Table: volume per atom and effective electron mass for crystals that contain oxygen

Here are the calculated volume per atom and effective electron mass for 12 crystals that contain oxygen, obtained with r2SCAN+D3(BJ)-ATM in the unnamed plane-wave code.

<table>
<tr><th>crystal</th><th>volume per atom (Å³)</th><th>electron mass (mₑ)</th></tr>
<tr><td>Sn2O3 (C2/m)</td><td>15.93</td><td>0.363</td></tr>
<tr><td>Ag8S3O (F-43m)</td><td>23.69</td><td>0.386</td></tr>
<tr><td>Ag8SO3 (F-43m)</td><td>19.61</td><td>0.444</td></tr>
<tr><td>WMoO4 (P-6m2)</td><td>11.47</td><td>0.630</td></tr>
<tr><td>Zr3HfO8 (C222)</td><td>14.21</td><td>0.651</td></tr>
<tr><td>Si4GeSnO12 (C2)</td><td>13.17</td><td>0.751</td></tr>
<tr><td>GaI3O9 (P6_3)</td><td>14.50</td><td>0.797</td></tr>
<tr><td>YTaO4 (P2_1)</td><td>11.77</td><td>1.412</td></tr>
<tr><td>Y2TaNbO8 (P1)</td><td>11.82</td><td>1.559</td></tr>
<tr><td>BaZrAl2O6 (R32)</td><td>10.77</td><td>1.590</td></tr>
<tr><td>ZrHf2TiO8 (R3m)</td><td>10.39</td><td>2.746</td></tr>
<tr><td>ScAlO3 (R3c)</td><td>9.69</td><td>3.165</td></tr>
</table>

- The effective electron mass is largest for ScAlO3 (3.165 mₑ) and smallest for Sn2O3 (0.363 mₑ).
- As a tendency, a larger effective electron mass goes with a smaller volume per atom.
- GaI3O9 and WMoO4 go against this. The effective electron mass of GaI3O9 is larger (0.797 mₑ against 0.630 mₑ), but its volume per atom is larger (14.50 Å³ against 11.47 Å³).